**Fermi velocity and density of states near the Fermi level, crystals that contain titanium**

This table gives 8 crystals that contain titanium with their Fermi velocity and density of states near the Fermi level, calculated in CP2K with LDA. Structures were relaxed beforehand with PBEsol. Mean atomic mass is not a calculated result. It follows from the formula.

```
crystal  structure  mean Fermi velocity (×10⁵ m/s)  mean atomic mass (u)  DOS within 0.2 eV of the Fermi level (states/eV per atom)
Ti2InCu     I4/mmm                            3.41                  68.5                                                      1.233
TiCu        P4/mmm                            3.91                  55.7                                                      1.208
ScTiCu2     P4/mmm                            2.26                  55.0                                                      1.194
Ti2AlCu     I4/mmm                            3.25                  46.6                                                      1.163
TiAl        P4/mmm                            3.74                  37.4                                                      0.892
ZrTiS2        P4mm                            4.18                  50.8                                                      0.773
TiMoSi2       Imm2                            4.62                  50.0                                                      0.418
TiGa3       I4/mmm                            5.52                  64.3                                                      0.359
```

A higher Fermi velocity generally goes with a lower density of states near the Fermi level here, though not in every case. Compare Ti2InCu and ScTiCu2. Ti2InCu has a higher Fermi velocity (3.41 ×10⁵ m/s vs 2.26 ×10⁵ m/s), but its density of states near the Fermi level is higher: 1.233 states/eV per atom vs 1.194 states/eV per atom. TiGa3 has the highest Fermi velocity at 5.52 ×10⁵ m/s. ScTiCu2 has the lowest Fermi velocity at 2.26 ×10⁵ m/s.